## A table of surface energy, work function and mean nearest-neighbour distance for films with (11-20) faces that contain carbon

We report the surface energy, work function and mean nearest-neighbour distance of 10 films with (11-20) faces that contain carbon, calculated at the PBEsol level with GPAW 26.7.0.

```
crystal           crystal structure    film  surface energy (J/m²)  work function (eV)  mean nearest-neighbour distance (Å)
TiNb4AlC2(11-20)              P-6m2   4.6 Å                  2.750                 3.7                                 2.25
Ta2AlC(11-20)                  R-3m   6.2 Å                  2.780                 3.8                                 2.28
TaMoC2(11-20)                 P-6m2   5.9 Å                  3.346                 4.2                                 2.07
TaSi2C3(11-20)                 P3m1   7.0 Å                  1.408                 4.3                                 1.80
VSiC2(11-20)                    R3m   7.7 Å                  2.315                 4.5                                 1.86
SiPbC2(11-20)                   R3m  10.2 Å                  1.351                 4.6                                 1.95
Si3C(11-20)                    P3m1  11.8 Å                  0.583                 4.6                                 2.00
Si2Ge2SnC(11-20)               P3m1   7.6 Å                  1.152                 4.6                                 2.18
Si2Ge3C(11-20)                 P3m1   7.4 Å                  0.955                 4.6                                 2.15
GeSiC2(11-20)                   R3m   9.5 Å                  2.004                 4.7                                 1.71
```

The work function is largest for GeSiC2(11-20) (4.7 eV) and smallest for TiNb4AlC2(11-20) (3.7 eV). The work function and the surface energy broadly move in opposite directions: where the work function is larger, the surface energy is mostly lower. The trend does not hold for GeSiC2(11-20) and Si3C(11-20). Although GeSiC2(11-20) has the larger work function (4.7 eV versus 4.6 eV), its surface energy of 2.004 J/m² is higher than the 0.583 J/m² of Si3C(11-20). The 7 crystals that contain silicon have a mean work function of 4.6 eV, compared with 3.9 eV for the rest.